Calculated volume per atom and density for crystals of two elements

Calculated values of volume per atom and density are given for 13 crystals of two elements. The calculations used r2SCAN in GPAW. Unlike the other columns, the mean atomic mass comes from the formula alone.

```
crystal	volume per atom (Å³)	density (g/cm³)	mean atomic mass (u)
AgAu (P4/nmm)	17.76	14.25	152.4
NbW (R-3m)	17.37	13.23	138.4
InBi (P4/nmm)	31.36	8.57	161.9
NbGa3 (I4/mmm)	15.67	8.00	75.5
LuF3 (P-3m1)	13.90	6.93	58.0
Zn2Sn (antifluorite)	21.32	6.48	83.2
ZrS (rock salt)	17.77	5.76	61.6
ZrH2 (fluorite)	9.18	5.62	31.1
Ge11Sn5 (Pm)	26.53	5.45	87.0
CuCl (rock salt)	16.47	4.99	49.5
Ge3As4 (P6_3)	26.82	4.58	73.9
AlSb (wurtzite)	29.37	4.20	74.4
MgCl2 (rutile)	21.82	2.41	31.7
```

The highest density belongs to AgAu and the lowest density to MgCl2. As a tendency, a higher mean atomic mass goes with a higher density. For Ge11Sn5 and LuF3 the order is different: Ge11Sn5 has the higher mean atomic mass (87.0 u versus 58.0 u), while its density (5.45 g/cm³) is lower than that of LuF3 (6.93 g/cm³). Volume per atom explains it: 26.53 Å³ for Ge11Sn5 against 13.90 Å³ for LuF3. As density is mean atomic mass divided by that volume, this outweighs the heavier atoms of Ge11Sn5.